**Young's moduli of crystals of space group Cm that contain tin**

What follows are the calculated Young's moduli of 7 crystals of space group Cm that contain tin. The method was SevenNet-0, and the program was SevenNet. No calculation was needed for the mean atomic mass. The chemical formula fixes it.

\begin{tabular}{lrr}
\hline
crystal & Young's modulus (GPa) & mean atomic mass (u) \\
\hline
Ge3SnPb3C & 20.4 & 121 \\
Zr2Sn2Te3SeS4 & 24.5 & 84 \\
SiGe8Sn & 35.7 & 73 \\
Si2Sn3 & 44.6 & 82 \\
Si6Ge4SnC & 67.6 & 49 \\
HfGeSn2O8 & 129.8 & 51 \\
SiGeSnC3 & 228.6 & 43 \\
\hline
\end{tabular}

Look down the table, and a pattern appears. A higher mean atomic mass generally goes with a lower Young's modulus. Compare Si2Sn3 with SiGe8Sn. The mean atomic mass is 82 u for Si2Sn3 and 73 u for SiGe8Sn. The Young's modulus is 44.6 GPa for Si2Sn3 and 35.7 GPa for SiGe8Sn. So Si2Sn3 has the higher mean atomic mass but the higher Young's modulus. The Young's modulus spans a range from 20.4 GPa for Ge3SnPb3C to 228.6 GPa for SiGeSnC3.